Crystals of space group R3c: transverse speed of sound, bulk modulus, formation energy and Poisson's ratio

The table below lists the transverse speed of sound, bulk modulus, formation energy and Poisson's ratio of 12 crystals of space group R3c, as calculated with SevenNet-0 in SevenNet.

```
crystal  transverse speed of sound (km/s)  bulk modulus (GPa)  formation energy (eV/atom)  Poisson's ratio
AlInS3                               2.76                  76                      −0.741            0.324
NaBiO3                               2.67                  87                      −1.140            0.268
CdSnO3                               2.97                 148                      −1.446            0.314
ZnSnO3                               3.15                 169                      −1.560            0.330
GaInO3                               2.97                 153                      −1.698            0.328
AlInO3                               3.69                 161                      −2.255            0.284
ZrZnO3                               3.29                 165                      −2.530            0.336
ScInO3                               3.32                 158                      −2.556            0.332
HfZnO3                               2.96                 182                      −2.672            0.326
YGaO3                                3.25                 130                      −2.695            0.295
MgTiO3                               4.13                 151                      −2.975            0.314
ScAlO3                               4.89                 184                      −3.278            0.281
```

A higher formation energy is generally accompanied by a lower transverse speed of sound in this table. One exception is ZnSnO3. Its formation energy of −1.560 eV/atom exceeds the −2.672 eV/atom of HfZnO3, while its transverse speed of sound, at 3.15 km/s, is higher than that of HfZnO3, at 2.96 km/s. For the 3 crystals that contain aluminium, the mean transverse speed of sound amounts to 3.78 km/s, compared with 3.19 km/s for the remainder of the table.